### Point defects in crystals that contain tin with their calculated substitution energy, distance to the site's neighbours and change in volume per atom

The table lists the substitution energy, distance to the site's neighbours and change in volume per atom of 11 point defects in crystals that contain tin. All values were calculated with r2SCAN+D3(BJ) in VASP 6.6.1.

| crystal | crystal structure | defect | substitution energy (eV) | mean distance to neighbours (Å) | change in volume (%) |
|---|---|---|---|---|---|
| TiSnS4 | P-3m1 | V-doped, cell of 24 atoms | 1.9 | 2.4187 | -0.84 |
| MoSnS4 | P-6m2 | Ta-doped, cell of 24 atoms | -2.5 | 2.4378 | -1.01 |
| VSnSe2S2 | P-3m1 | Sb-doped, cell of 24 atoms | 1.2 | 2.5798 | 0.38 |
| Sn2Se3S | P2/m | P-doped, cell of 24 atoms | 2.2 | 2.5904 | -0.64 |
| SnS2 | CdI2 type | Li-doped, cell of 27 atoms | 2.6 | 2.5988 | -5.58 |
| TaSnSeS3 | Pm | Sb-doped, cell of 24 atoms | 0.4 | 2.6678 | 0.48 |
| TiSnSeS3 | P3m1 | Br-doped, cell of 24 atoms | -0.6 | 2.6890 | 0.25 |
| PtSn2S6 | C2/m | Cl-doped, cell of 27 atoms | 0.2 | 2.7099 | 0.93 |
| Sn4SeS7 | Pm | Bi-doped, cell of 24 atoms | 1.4 | 2.7189 | 1.37 |
| GeSn2Se6 | P-3m1 | Sb-doped, cell of 36 atoms | 0.8 | 2.7292 | 0.28 |
| HfSnSe3S | P3m1 | Br-doped, cell of 24 atoms | 0.0 | 2.8835 | 2.55 |

- At one end of the change in volume per atom column stands Br-doped HfSnSe3S with 2.55 %. At the other end stands Li-doped SnS2 with -5.58 %.
- Crystals with a larger distance to the site's neighbours tend to have a larger change in volume per atom as well.
- Compare Li-doped SnS2 with V-doped TiSnS4. With 2.5988 Å against 2.4187 Å, Li-doped SnS2 has the larger distance to the site's neighbours. Its change in volume per atom, however, is smaller, at -5.58 % against -0.84 %.
- Splitting the table helps here. The 7 crystals that contain selenium have a mean change in volume per atom of 0.67 %, the others one of -1.62 %.

The defects carry no charge. Atoms removed or added are exchanged with the pure elements.